For 14 crystals that contain antimony, the Fermi velocity and density of states near the Fermi level below were calculated with PBE+D3(BJ) in GPAW 26.7.0. Before these calculations, each structure was relaxed with PBEsol. No calculation enters the mean atomic mass, which follows from the formula.

| crystal | structure | mean atomic mass (u) | mean Fermi velocity (×10⁵ m/s) | DOS within 0.2 eV of the Fermi level (states/eV per atom) |
|---|---|---|---|---|
| AuSbAsI | R3m | 130.14 | 5.8 | 0.618 |
| AuSbAsBr | R3m | 118.39 | 5.3 | 0.629 |
| InSb | I-4m2 | 118.29 | 12.1 | 0.405 |
| Ag3Sb | Pmm2 | 111.34 | 9.2 | 0.275 |
| CuSbTe2 | R-3m | 110.13 | 8.5 | 0.335 |
| ZnSnSb2 | P-4m2 | 106.90 | 6.0 | 0.301 |
| InAlSb2 | P-6m2 | 96.33 | 5.7 | 0.660 |
| MgIn2Sb | Cm | 93.93 | 8.3 | 0.318 |
| CuSbSe2 | R-3m | 85.81 | 6.3 | 0.234 |
| Ca2InSb | Amm2 | 79.18 | 3.6 | 0.670 |
| InBSbP | Pmm2 | 69.59 | 6.7 | 0.447 |
| Ca2GaSb | Amm2 | 67.91 | 3.5 | 0.651 |
| AlGaSbN | Pmm2 | 58.12 | 7.6 | 0.299 |
| Ca2AlSb | Amm2 | 57.22 | 3.3 | 0.694 |

Crystals with a higher Fermi velocity mostly have a lower density of states near the Fermi level. Compare InSb and CuSbSe2: the Fermi velocity is 12.1 ×10⁵ m/s against 6.3 ×10⁵ m/s, the density of states near the Fermi level 0.405 states/eV per atom against 0.234 states/eV per atom, so InSb combines a higher Fermi velocity with a density of states near the Fermi level that is higher. The density of states near the Fermi level shows no steady direction in the series Ca2AlSb 0.694 states/eV per atom, Ca2GaSb 0.651 states/eV per atom, Ca2InSb 0.670 states/eV per atom, where one element moves down a group.